This brief collects calculated values of minimum direct gap, ionisation energy and electron affinity for 13 films with (11-20) faces. All calculations were done with r2SCAN in VASP 6.6.1. The structures used here come from an earlier relaxation with PBEsol.

| crystal | crystal structure | film | minimum direct gap (eV) | ionisation energy (eV) | electron affinity (eV) |
|---|---|---|---|---|---|
| LaAlH6(11-20) | R-3m | 12.9 Å | 3.262 | 5.65 | 2.9 |
| AgBr(11-20) | wurtzite | 4.4 Å | 2.544 | 6.05 | 3.5 |
| AlBN2(11-20) | P3m1 | 4.3 Å | 2.409 | 5.11 | 2.8 |
| Al2AsP(11-20) | R3m | 15.8 Å | 1.800 | 5.76 | 4.4 |
| Al3AsP2(11-20) | P3m1 | 7.8 Å | 1.734 | 5.89 | 4.3 |
| MgS2(11-20) | R-3m | 7.9 Å | 1.659 | 5.44 | 3.9 |
| InTlS2(11-20) | R-3m | 7.7 Å | 1.323 | 5.72 | 4.4 |
| NaBiTe2(11-20) | R3m | 7.9 Å | 1.254 | 5.14 | 3.9 |
| Ga2AsN(11-20) | P3m1 | 7.1 Å | 0.852 | 5.14 | 4.3 |
| GeSb2Se4(11-20) | R-3m | 7.7 Å | 0.825 | 4.94 | 4.1 |
| Ga2AsP(11-20) | R3m | 5.9 Å | 0.760 | 5.39 | 4.9 |
| K4HgP2(11-20) | R-3m | 8.4 Å | 0.693 | 2.83 | 2.1 |
| CaAlAs(11-20) | P3m1 | 5.9 Å | 0.395 | 3.96 | 3.6 |

Crystals with a higher ionisation energy tend to have a larger minimum direct gap as well. One exception is InTlS2(11-20). Its ionisation energy of 5.72 eV is higher than the 5.11 eV of AlBN2(11-20), but its minimum direct gap, 1.323 eV, is smaller than that of AlBN2(11-20), 2.409 eV. The ionisation energy of AlBN2(11-20), 5.11 eV, is close to the 5.14 eV of NaBiTe2(11-20). Their values of the minimum direct gap are well apart, 2.409 eV and 1.254 eV.